Here 11 crystals of space group Cmmm are set side by side by their product of resistivity and mean free path, volume per atom and density of states near the Fermi level. Every value was computed with r2SCAN using the unnamed plane-wave code.

```
crystal,resistivity × mean free path (×10⁻¹⁶ Ω m²),volume per atom (Å³),DOS within 0.2 eV of the Fermi level (states/eV per atom)
In3Ni2Au,12.27,18.700,0.486
Ta5V,5.15,17.329,1.379
TiNbMo2,6.76,16.242,1.004
TiTaMo4,8.58,16.005,0.555
TiW3,8.25,15.946,0.704
Nb2CuRu,7.94,15.340,0.761
RuW,12.72,14.778,0.439
WMoSi2Ge2,58.12,14.225,0.097
Al3RhRu2,8.33,13.225,0.609
VWSi4,16.98,13.034,0.303
TiCo2Mo,6.44,12.707,0.995
```

There is a general trend linking the two properties. Crystals whose density of states near the Fermi level is higher mostly have a product of resistivity and mean free path that is smaller. TiNbMo2 and TiCo2Mo go against the tendency: TiNbMo2 has the higher density of states near the Fermi level of the two (1.004 states/eV per atom against 0.995 states/eV per atom), while its product of resistivity and mean free path is larger (6.76 ×10⁻¹⁶ Ω m² against 6.44 ×10⁻¹⁶ Ω m²). Among the 4 entries that contain tungsten, the mean density of states near the Fermi level is 0.386 states/eV per atom, while for the others it is 0.827 states/eV per atom.